# Volumes per atom for crystals of two elements, as calculated

Calculations with PBEsol+D3 in VASP give the volumes per atom for the 15 crystals of two elements in the table below. We include the mean atomic mass for reference. It comes from the chemical formula, not from the calculations.

\begin{tabular}{lrr}
\hline
crystal & mean atomic mass (u) & volume per atom (Å³) \\
\hline
BN (R3m) & 12.41 & 8.6 \\
SiC (P6\_3mc) & 20.05 & 10.3 \\
TiO2 (P4\_2/mnm) & 26.62 & 10.2 \\
Li2Se (antifluorite) & 30.95 & 16.7 \\
TiSi2 (Fddd) & 34.68 & 13.4 \\
Ni2Si (P6\_3/mmc) & 48.49 & 10.3 \\
CaNi2 (cubic Laves) & 52.49 & 14.1 \\
Mg3Hf (Pmm2) & 62.85 & 21.0 \\
Mg3Sb2 (P-3m1) & 63.29 & 25.2 \\
AlRh (CsCl type) & 64.95 & 12.8 \\
ZnSe (zinc blende) & 72.18 & 21.7 \\
InPd (CsCl type) & 110.62 & 16.8 \\
TaSe2 (CdI2 type) & 112.96 & 20.3 \\
MnPt (P4/mmm) & 125.01 & 13.9 \\
LaTe (rock salt) & 133.25 & 32.0 \\
\hline
\end{tabular}

The volume per atom ranges from 8.6 Å³ for BN up to 32.0 Å³ for LaTe. On the whole, the mean atomic mass is higher where the volume per atom is larger, although this is a tendency and not a strict rule. Mg3Hf and MnPt go against the tendency. Although the volume per atom of Mg3Hf is larger (21.0 Å³ versus 13.9 Å³), its mean atomic mass is lower than that of MnPt (62.85 u versus 125.01 u). The same kind of exception appears with Li2Se and AlRh. Here Li2Se is the one with the larger volume per atom, 16.7 Å³ as opposed to 12.8 Å³, yet the mean atomic mass of Li2Se, 30.95 u, is lower than the 64.95 u found for AlRh.